### Films with (010) faces: calculated band gap, surface energy and electron affinity

This section collects the band gap, surface energy and electron affinity of 10 films with (010) faces. Every value was obtained from PBEsol calculations carried out in GPAW.

| crystal | crystal structure | film | band gap (eV) | surface energy (J/m²) | electron affinity (eV) |
|---|---|---|---|---|---|
| AlGa4InAs6(010) | Cm | 12.2 Å | 0.81 | 0.7 | 4.248 |
| NaAgH2F4(010) | C2/m | 5.3 Å | 2.85 | 0.2 | 2.921 |
| SiGeP2(010) | Cm | 3.5 Å | 0.52 | 0.7 | 4.520 |
| Al2Ga3Sb3As2(010) | Cm | 4.2 Å | 1.37 | 0.5 | 3.775 |
| Al2GaP3(010) | Imm2 | 5.8 Å | 0.49 | 1.1 | 4.997 |
| ZnGeN2(010) | Pna2_1 | 12.8 Å | 1.61 | 1.8 | 4.460 |
| GeTe2O6(010) | P2_1/c | 13.8 Å | 2.53 | 0.8 | 4.253 |
| Pt2GeCO2(010) | Pc | 10.8 Å | 0.51 | 0.2 | 5.677 |
| Zn5HgTe6(010) | Cm | 13.0 Å | 1.34 | 0.3 | 3.742 |
| ZnCd2Te3(010) | Imm2 | 13.5 Å | 1.28 | 0.3 | 3.881 |

The band gap and the electron affinity broadly move in opposite directions. Where the band gap is larger, the electron affinity is usually smaller. Comparing ZnGeN2(010) with ZnCd2Te3(010) shows a departure from the tendency: ZnGeN2(010) has the larger band gap (1.61 eV versus 1.28 eV) but the larger electron affinity (4.460 eV versus 3.881 eV). Likewise, GeTe2O6(010) does not follow the tendency when set beside Zn5HgTe6(010). Its band gap of 2.53 eV is larger than the 1.34 eV of Zn5HgTe6(010), while its electron affinity, at 4.253 eV, is larger than the 3.742 eV of Zn5HgTe6(010). Among all entries, the largest band gap is found for NaAgH2F4(010) and the smallest band gap for Al2GaP3(010), with values of 2.85 eV and 0.49 eV respectively. SiGeP2(010) and Pt2GeCO2(010) have almost the same band gap, 0.52 eV and 0.51 eV, yet their values of the electron affinity differ clearly, at 4.520 eV and 5.677 eV.